For 13 chlorine-doped crystals that contain sulfur, maximum gap near the Fermi level and distance to the site's neighbours were calculated with GPAW at the PBE level, and the results are collected below.

| crystal | crystal structure | defect | max. gap near the Fermi level (eV) | mean distance to neighbours (Å) |
|---|---|---|---|---|
| Li2S | Immm | Cl-doped, +3.6% biaxial strain in the (110) plane, cell of 48 atoms | 3.0 | 2.7208 |
| LiGaS2 | I-42d | Cl-doped, cell of 32 atoms | 2.3 | 2.5241 |
| WS2 | – | Cl-doped, sheet, cell of 36 atoms | 1.7 | 2.5207 |
| In2SeS | – | Cl-doped, sheet, cell of 36 atoms | 1.3 | 2.7318 |
| CuBS2 | I-42d | Cl-doped, cell of 32 atoms | 0.9 | 2.1716 |
| HfSeS | – | Cl-doped, sheet, cell of 36 atoms | 0.9 | 2.7241 |
| Al2CS | R3m | Cl-doped, cell of 28 atoms | 0.8 | 2.5548 |
| Cd2SeS | P-4m2 | Cl-doped, cell of 32 atoms | 0.7 | 2.8468 |
| Cd2HgS3 | Imm2 | Cl-doped, cell of 30 atoms | 0.5 | 2.9049 |
| Pb2SeS | R-3m | Cl-doped, cell of 28 atoms | 0.5 | 3.2096 |
| Ge4TeSe2S | R3m | Cl-doped, cell of 32 atoms | 0.5 | 2.8286 |
| Zn2TeS | R3m | Cl-doped, cell of 28 atoms | 0.4 | 2.7851 |
| ZrSeS | Imma | Cl-doped, cell of 24 atoms | 0.3 | 2.7373 |

Crystals with a larger distance to the site's neighbours mostly have a smaller maximum gap near the Fermi level, though not in every case. Against this trend, Cl-doped Li2S has a larger distance to the site's neighbours than Cl-doped CuBS2 (2.7208 Å and 2.1716 Å), but its maximum gap near the Fermi level of 3.0 eV is larger than the 0.9 eV of Cl-doped CuBS2. The largest maximum gap near the Fermi level in the table belongs to Cl-doped Li2S, at 3.0 eV, and the smallest to Cl-doped ZrSeS, at 0.3 eV. Close in distance to the site's neighbours, at 2.7208 Å and 2.7241 Å, Cl-doped Li2S and Cl-doped HfSeS still lie well apart in maximum gap near the Fermi level, with 3.0 eV and 0.9 eV.